**Results for crystals that contain niobium: densities of states near the Fermi level**

The following table covers 8 crystals that contain niobium. It shows their calculated densities of states near the Fermi level, obtained with r2SCAN+D3(BJ) in GPAW. The mean atomic mass is not a calculated result. It follows directly from the formula of each crystal.

```
crystal     structure  DOS within 0.2 eV of the Fermi level (states/eV per atom)  mean atomic mass (u)
NbSbS4             Cm                                                      0.184                    57
HfNbSe4          P2/m                                                      0.407                    98
ZrNbTe2S2        P2/m                                                      0.515                    84
NbAlAs2I2        P2/m                                                      0.537                    87
NbAlAs2Cl2       P2/m                                                      0.365                    57
NbMoSeS3         P3m1                                                      0.437                    61
NbPtSe4          P2/m                                                      0.549                   101
NbAlAs2Br2       P2/m                                                      0.452                    72
```

NbPtSe4 has the highest density of states near the Fermi level in the table, 0.549 states/eV per atom. At the other end, NbSbS4 has the lowest density of states near the Fermi level, 0.184 states/eV per atom. The mean atomic mass and the density of states near the Fermi level tend to move together. A crystal with a higher mean atomic mass usually has a higher density of states near the Fermi level as well. HfNbSe4 and ZrNbTe2S2 go against this tendency. HfNbSe4 has the higher mean atomic mass of the two (98 u and 84 u), but its density of states near the Fermi level of 0.407 states/eV per atom is lower than that of ZrNbTe2S2, which is 0.515 states/eV per atom. The series NbAlAs2Cl2 0.365 states/eV per atom, NbAlAs2Br2 0.452 states/eV per atom, NbAlAs2I2 0.537 states/eV per atom follows one element down its group. Step by step, the density of states near the Fermi level rises.